### Computed band gaps for a set of crystals of 5 elements

For 10 crystals of 5 elements, the band gaps were calculated with HSE06 in VASP. The results follow. All structures had been relaxed with PBEsol before these calculations. Mean atomic masses are taken from the formulas, not from the calculations.

```
crystal,structure,mean atomic mass (u),band gap (eV)
Ba2MnCu2Se2O2,I4/mmm,71.85,0.0
MnFePb4Te2Se4,P3m1,125.89,0.0
Cu4Hg2GeSnTe8,Amm2,116.72,0.2
CsSnIBrCl,P4/mmm,98.77,0.4
YSc4AlIn2N8,Pm,39.84,2.0
SrMgHfTiO6,F-43m,43.43,3.0
CaZrTiPbO6,P4mm,48.24,3.3
KLaHfTiO6,Pmm2,50.04,3.8
K2Li8NbVO10,P1,19.89,3.8
CaZrTiPbO6,Aem2,48.24,4.1
```

Averaged over the 4 crystals that contain titanium, the band gap is 3.5 eV. The remaining crystals average 1.1 eV. The mean atomic mass and the band gap broadly move in opposite directions across the table. KLaHfTiO6 and YSc4AlIn2N8 depart from this. KLaHfTiO6 has the higher mean atomic mass (50.04 u against 39.84 u), yet its band gap is larger (3.8 eV against 2.0 eV).